# Results for crystals that contain carbon: density of states near the Fermi level and Fermi velocity

My calculations with RPBE in Quantum ESPRESSO gave the density of states near the Fermi level and Fermi velocity of the 12 crystals that contain carbon shown in the table. All structures were taken from an earlier relaxation with PBE.

```
crystal	DOS within 0.2 eV of the Fermi level (states/eV per atom)	mean Fermi velocity (×10⁵ m/s)
CoBC (P-6m2)	1.0	1.87
RuBC (P-6m2)	0.7	4.02
HfVCN (P4/mmm)	0.7	4.12
VWAsC (R3m)	0.6	3.02
VWPC (R3m)	0.5	3.42
VWCO (R3m)	0.5	4.10
VWCN (R3m)	0.5	4.43
NbC (rock salt)	0.4	8.01
TiNbCN (R3m)	0.4	6.14
HfTiCN (R3m)	0.3	6.43
HfNbC2 (P4/mmm)	0.3	6.99
Si3C (P3m1)	0.2	4.78
```

At the top of the range for Fermi velocity is NbC with 8.01 ×10⁵ m/s, and at the bottom is CoBC with 1.87 ×10⁵ m/s. As far as I can see, the Fermi velocity tends to be lower where the density of states near the Fermi level is higher, with some exceptions. For NbC and Si3C, the relation is reversed. The density of states near the Fermi level of NbC is higher (0.4 states/eV per atom against 0.2 states/eV per atom), but its Fermi velocity is higher (8.01 ×10⁵ m/s against 4.78 ×10⁵ m/s). The mean Fermi velocity is 7.05 ×10⁵ m/s among the 3 crystals that contain niobium and 4.02 ×10⁵ m/s among those that do not.

These results do not show that each crystal can be made. Some of them exist only on paper.